Here are lattice parameter b and bulk modulus for 10 crystals of space group Cmcm that contain silicon. Every value was calculated with r2SCAN, using VASP 6.6.1.

| crystal | b (Å) | bulk modulus (GPa) |
|---|---|---|
| TiSi | 9.37 | 154 |
| ZrSi2 | 14.87 | 130 |
| NbSi | 9.40 | 197 |
| Si | 10.71 | 85 |
| Si3C | 9.91 | 134 |
| Si3Sn | 11.48 | 78 |
| HfSi2 | 14.60 | 137 |
| Si3Ge | 10.97 | 91 |
| HfSi | 9.79 | 163 |
| ZrSi | 9.94 | 149 |

There is a tendency for lattice parameter b and bulk modulus to move in opposite directions: where the lattice parameter b is larger, the bulk modulus is usually lower. Not every crystal follows the trend. For HfSi2 the lattice parameter b is 14.60 Å, larger than the 10.71 Å of Si, and still its bulk modulus (137 GPa) is higher than that of Si (85 GPa). ZrSi2 and Si3Sn break the pattern as well. The lattice parameter b of ZrSi2 is larger, at 14.87 Å compared with 11.48 Å, but its bulk modulus (130 GPa) is higher than that of Si3Sn (78 GPa). In the series TiSi 154 GPa, ZrSi 149 GPa, HfSi 163 GPa, the bulk modulus neither rises nor falls steadily down the group.